Listed below are 8 crystals of two elements together with their minimum direct gaps, as calculated with SCAN using GPAW. The crystal structures used in these calculations had previously been relaxed with PBEsol. The mean atomic mass in the table is not a calculated result but follows directly from the chemical formula.

\begin{tabular}{lrrr}
\hline
crystal & structure & minimum direct gap (eV) & mean atomic mass (u) \\
\hline
SiO2 & P1 & 6.45 & 20.03 \\
SiSn & wurtzite & 0.41 & 73.40 \\
ZrSe2 & P4\_2/nmc & 0.89 & 83.06 \\
SiSn & R-3m & 0.73 & 73.40 \\
InN & rock salt & 1.23 & 64.41 \\
SiGe & R-3m & 1.24 & 50.36 \\
Si3N4 & P6\_3/m & 5.20 & 20.04 \\
RuGe & zinc blende & 0.28 & 86.85 \\
\hline
\end{tabular}

Crystals with a larger minimum direct gap tend to have a lower mean atomic mass. The comparison of ZrSe2 with SiSn (wurtzite) departs from the trend: the minimum direct gap is 0.89 eV for ZrSe2 and 0.41 eV for SiSn (wurtzite), but the mean atomic mass is 83.06 u and 73.40 u, so ZrSe2 has the higher value. Of the crystals in the table, 5 contain silicon. Their mean minimum direct gap is 2.81 eV, against 0.80 eV for the others.